We calculate the volume per atom and density of 8 crystals that contain carbon with SevenNet-0 in SevenNet 0.13.0 and collect the values in the table below. Unlike the other columns, the mean atomic mass follows directly from the formula.

```
crystal     structure  mean atomic mass (u)  volume per atom (Å³)  density (g/cm³)
Na2Mg2CO          R3m                  20.4                 15.65              2.2
CaH2Se3CCl       C2/m                  40.8                 21.12              3.2
Ga4C3            R-3m                  45.0                 12.92              5.8
Si3Ge2PbC2         Pm                  57.6                 17.08              5.6
SnGeSiC          P3m1                  57.9                 18.77              5.1
NbWC2            Imm2                  75.2                 11.15             11.2
ZrTa2C3        P2_1/m                  81.5                 11.80             11.5
HfTa2CN2         P3m1                  96.7                 11.31             14.2
```

In most pairs of crystals, the one with the larger volume per atom has the lower density. SnGeSiC breaks the pattern relative to Na2Mg2CO. Its volume per atom is larger (18.77 Å³ against 15.65 Å³), and still its density is higher (5.1 g/cm³ against 2.2 g/cm³). SnGeSiC takes up more volume per atom than Na2Mg2CO, yet it is denser. The reason is the heavier atoms of SnGeSiC, with a mean atomic mass of 57.9 u compared with 20.4 u, and density is mass per volume. NbWC2 shows the smallest volume per atom, 11.15 Å³, and CaH2Se3CCl the largest, 21.12 Å³.